# Calculated electron affinity, ionisation energy and minimum direct gap of films that contain aluminium

The table below holds the electron affinity, ionisation energy and minimum direct gap of 13 films that contain aluminium, obtained from PBE calculations performed in GPAW. Before the calculations, each crystal structure was relaxed with PBEsol.

\begin{tabular}{lrrrrr}
\hline
crystal & crystal structure & film & electron affinity (eV) & ionisation energy (eV) & minimum direct gap (eV) \\
\hline
ScAlGaN3(110) & I4mm & 6.5 Å & 2.6 & 4.107 & 1.5 \\
AlIn4Sb5(100) & Imm2 & 6.9 Å & 4.3 & 4.516 & 0.4 \\
AlGa2SbP2(11-20) & P3m1 & 8.0 Å & 4.1 & 5.024 & 1.2 \\
Al3SbAsP(010) & Cm & 6.1 Å & 5.0 & 5.134 & 0.3 \\
AlB3As2P2(010) & Cm & 8.5 Å & 4.7 & 5.143 & 0.5 \\
Al7As5P2(110) & – & 14 Å, P at the surface & 4.5 & 5.282 & 1.3 \\
Al2GaAs2P(100) & Imm2 & 5.9 Å & 5.0 & 5.309 & 0.6 \\
AlGa5P6(010) & Cm & 11.5 Å & 4.3 & 5.425 & 1.7 \\
Al2GaP3(010) & Imm2 & 5.8 Å & 4.9 & 5.456 & 0.7 \\
AlP(110) & zinc blende & 9.7 Å & 4.6 & 5.612 & 1.3 \\
GaAlP2(100) & Pmn2\_1 & 3.8 Å & 3.6 & 5.752 & 2.3 \\
Al2O3(0001) & R-3c & 8.7 Å & 1.7 & 6.564 & 4.9 \\
AlPO4(100) & I-4 & 10.1 Å & 4.1 & 8.047 & 3.9 \\
\hline
\end{tabular}

Crystals with a larger minimum direct gap tend to have a smaller electron affinity. Al2GaP3(010) departs from this trend: its minimum direct gap of 0.7 eV exceeds the 0.4 eV of AlIn4Sb5(100), yet its electron affinity of 4.9 eV is larger than the 4.3 eV of AlIn4Sb5(100). The comparison of AlPO4(100) with ScAlGaN3(110) shows the same kind of deviation, as AlPO4(100) has a larger minimum direct gap, 3.9 eV compared with 1.5 eV, and nevertheless a larger electron affinity, 4.1 eV compared with 2.6 eV. The mean minimum direct gap is 0.7 eV among the 4 crystals that contain arsenic and 2.0 eV among the others.